Density and minimum optical phonon frequency of crystals of space group P6_3/mmc

PBEsol calculations in the unnamed plane-wave code supplied the density and minimum optical phonon frequency of the 10 crystals of space group P6_3/mmc in the following table. The column of mean atomic mass derives from the formula alone, not from the calculations.

| crystal | density (g/cm³) | min. optical phonon at Γ (cm⁻¹) | mean atomic mass (u) |
|---|---|---|---|
| SrTiO3 | 5.01 | −105 | 36.7 |
| Zr2MoC | 7.58 | −68 | 72.6 |
| Hf4SiC3 | 11.76 | 43 | 97.3 |
| Mo3SiC2 | 8.00 | 67 | 56.7 |
| LaC6 | 4.58 | 72 | 30.1 |
| Ti4SiC3 | 4.70 | 77 | 31.9 |
| ZrNi2Sn | 8.73 | 95 | 81.8 |
| MoAs | 8.98 | 103 | 85.4 |
| Ti3Al | 4.39 | 143 | 42.6 |
| MoC | 8.77 | 151 | 54.0 |

MoC shows the highest minimum optical phonon frequency in the table (151 cm⁻¹), SrTiO3 the lowest (−105 cm⁻¹). Between density and minimum optical phonon frequency the table reveals no consistent trend.

By convention, imaginary phonon frequencies are entered in the table as negative numbers, and their presence shows that the structure is not stable as modelled.